## Table of minimum direct gaps for crystals of three elements

The table lists minimum direct gaps for 10 crystals of three elements, calculated at the HSE06+D3(BJ)-ATM level with the unnamed plane-wave code. The geometries were relaxed with PBE+D3(BJ) prior to these calculations. Values of mean atomic mass come from the chemical formula rather than from the calculations.

```
crystal	mean atomic mass (u)	minimum direct gap (eV)
AlB3N4 (Imm2)	14.43	4.4
Al2SeS (P-3m1)	41.25	3.1
ZnSnO2 (P4mm)	54.02	2.6
ZnIn2S4 (P6_3mc)	60.47	1.1
Ga2SeS (P-3m1)	62.62	2.1
Sn4Se3S5 (Pm)	72.67	1.6
W4MoS10 (Cm)	76.79	2.1
NbBiC2 (P6_3mc)	81.48	1.4
In2SeS (P-3m1)	85.17	1.3
WMoSe4 (Pmmn)	99.28	1.6
```

The minimum direct gap tends to run against the mean atomic mass: a higher mean atomic mass usually comes with a smaller minimum direct gap. Compare WMoSe4 with ZnIn2S4: the mean atomic mass is 99.28 u against 60.47 u, while the minimum direct gap is 1.6 eV against 1.1 eV, so the minimum direct gap of WMoSe4 is larger despite its higher mean atomic mass. The minimum direct gap decreases steadily through Al2SeS 3.1 eV, Ga2SeS 2.1 eV, In2SeS 1.3 eV, where a single element descends its group.